In this round I calculated density, mean nearest-neighbour distance and lattice thermal conductivity at 300 K for 9 crystals that contain fluorine using UPET 0.3.1 with PET-MAD-S 1.6+D3(BJ), and I list the values here. I list the mean atomic mass for reference. It comes from the chemical formula, not from the calculations.

```
crystal         structure  density (g/cm³)  mean nearest-neighbour distance (Å)  mean atomic mass (u)  lattice thermal conductivity at 300 K (W/(m K))
SrF2             fluorite              4.3                                 2.50                    42                                             9.82
KMgF3    cubic perovskite              3.2                                 2.14                    24                                             8.33
CsMgF3   cubic perovskite              4.9                                 2.26                    43                                             4.44
CaF2             fluorite              3.2                                 2.35                    26                                             9.54
AlF3                 R-3c              3.3                                 1.80                    21                                            20.41
NaF             rock salt              2.9                                 2.28                    21                                            24.22
LiF             rock salt              2.7                                 1.99                    13                                            17.87
RbMgF3   cubic perovskite              4.2                                 2.19                    33                                             6.29
BaF2             fluorite              5.0                                 2.67                    58                                             9.35
```

As far as I can see, the mean atomic mass tends to run against the lattice thermal conductivity at 300 K: where the lattice thermal conductivity at 300 K is higher, the mean atomic mass is usually lower. The trend fails for SrF2 and KMgF3. SrF2 leads in lattice thermal conductivity at 300 K, 9.82 W/(m K) to 8.33 W/(m K), and yet its mean atomic mass of 42 u is higher than the 24 u of KMgF3. The same kind of exception appears for BaF2 and RbMgF3. With 9.35 W/(m K), the lattice thermal conductivity at 300 K of BaF2 is higher than the 6.29 W/(m K) of RbMgF3, yet the mean atomic mass of BaF2, 58 u, is higher than that of RbMgF3, 33 u. Down the group, the lattice thermal conductivity at 300 K goes up and down rather than in one direction: CaF2 9.54 W/(m K), SrF2 9.82 W/(m K), BaF2 9.35 W/(m K).